The table below lists the ionisation energy, electron affinity and band gap of 13 films that contain aluminium, calculated with PBE0@PBE in GPAW 26.7.0. Prior to the calculations, each structure was relaxed with PBE.

| crystal | crystal structure | film | ionisation energy (eV) | electron affinity (eV) | band gap (eV) |
|---|---|---|---|---|---|
| GaAlSb2(11-20) | P3m1 | 4.4 Å | 5.899 | 3.21 | 2.688 |
| Al3BP4(010) | Cm | 3.7 Å | 6.606 | 3.35 | 3.251 |
| GaAlP2(11-20) | P3m1 | 5.8 Å | 6.543 | 4.01 | 2.531 |
| Al2Ga2InAs5(010) | Cm | 4.1 Å | 6.123 | 3.04 | 3.086 |
| AlN(110) | zinc blende | 9.3 Å | 7.017 | 2.45 | 4.571 |
| GaAlAs2(100) | C2 | 20.3 Å | 5.864 | 3.60 | 2.263 |
| InAlN2(010) | Pmc2_1 | 17.4 Å | 6.338 | 3.66 | 2.681 |
| TaAlO4(010) | Pbcn | 5.7 Å | 9.140 | 2.18 | 6.958 |
| Al2O3(100) | C2/m | 11.6 Å | 8.702 | 1.88 | 6.822 |
| Al2BN3(100) | Cmc2_1 | 8.9 Å | 6.138 | 1.54 | 4.601 |
| AlPO4(100) | I-4 | 5.1 Å | 10.175 | 1.92 | 8.255 |
| AlGaO3(11-20) | R-3 | 4.9 Å | 8.505 | 4.09 | 4.415 |
| YAlO3(11-20) | R-3c | 8.0 Å | 8.048 | 1.80 | 6.252 |

Band gap ranges from 2.263 eV for GaAlAs2(100) up to 8.255 eV for AlPO4(100). Band gap and ionisation energy tend to rise together here, with some exceptions. One exception: Al2Ga2InAs5(010) has the larger band gap (3.086 eV against 2.531 eV for GaAlP2(11-20)), yet its ionisation energy (6.123 eV) is lower than that of GaAlP2(11-20) (6.543 eV). Mean band gap: 6.540 eV for the 5 crystals that contain oxygen, 3.209 eV for all others.